The table lists the distance to the site's neighbours and substitution energy of 10 strontium-doped crystals, calculated with MACE-MPA-0 in MACE.

| crystal | crystal structure | defect | mean distance to neighbours (Å) | substitution energy (eV) |
|---|---|---|---|---|
| LaYScAlO6 | R3 | Sr-doped, cell of 40 atoms | 2.4552 | 2.56 |
| NaScO2 | R-3m | Sr-doped, +4.5% biaxial strain in the (0001) plane, cell of 28 atoms | 2.5261 | −0.82 |
| Ba2HfTiO6 | Fm-3m | Sr-doped, cell of 40 atoms | 2.8742 | −0.13 |
| Ba3Hf2SnO9 | P4/mmm | Sr-doped, cell of 30 atoms | 2.9378 | 0.04 |
| CaSi2 | R-3m | Sr-doped, cell of 24 atoms | 3.1101 | 0.16 |
| BaB6 | Pm-3m | Sr-doped, cell of 28 atoms | 3.1130 | −0.24 |
| YP5 | P2_1/m | Sr-doped, cell of 36 atoms | 3.1227 | 0.81 |
| LaIrSi3 | I4mm | Sr-doped, cell of 25 atoms | 3.2992 | 1.22 |
| KZnP | P6_3/mmc | Sr-doped, −1% biaxial strain in the (0001) plane, cell of 24 atoms | 3.3966 | −0.61 |
| K3LiGe4 | Pnma | Sr-doped, cell of 32 atoms | 3.8340 | −0.23 |

Of the crystals listed, Sr-doped K3LiGe4 has the largest distance to the site's neighbours (3.8340 Å) and Sr-doped LaYScAlO6 the smallest (2.4552 Å). For these crystals, the distance to the site's neighbours and the substitution energy appear unrelated. Averaged over the 4 crystals that contain oxygen, the distance to the site's neighbours is 2.6983 Å. Over the other crystals it is 3.3126 Å. The defects considered are neutral. Their energies are given with respect to exchange of atoms with the pure elements.